This table gives the net spin moments per atom of 8 crystals of space group I4/mcm as calculated with r2SCAN in VASP 6.6.1. All calculations start from structures that were relaxed earlier with PBE. Unlike the other columns, the mean atomic mass needs no calculation. It is fixed by the chemical formula.

```
crystal  mean atomic mass (u)  net moment per atom (μB)
Co2Ir                  103.36                     1.545
CuRh2                   89.79                     0.775
Ni2Ir                  103.20                     0.636
SrRuO3                  47.34                     0.408
CaRuO3                  37.83                     0.401
MnCdO3                  43.07                     0.000
CaMnO3                  28.60                     0.000
FeSn2                   97.75                     0.000
```

As a rule, where the mean atomic mass is higher, the net spin moment per atom is larger too. The mean atomic mass of FeSn2 is higher than that of SrRuO3, 97.75 u compared with 47.34 u, and still its net spin moment per atom is smaller: 0.000 μB for FeSn2, 0.408 μB for SrRuO3. Co2Ir and Ni2Ir sit almost level in mean atomic mass (103.36 u and 103.20 u), while their net spin moment per atom values, 1.545 μB and 0.636 μB, are well apart.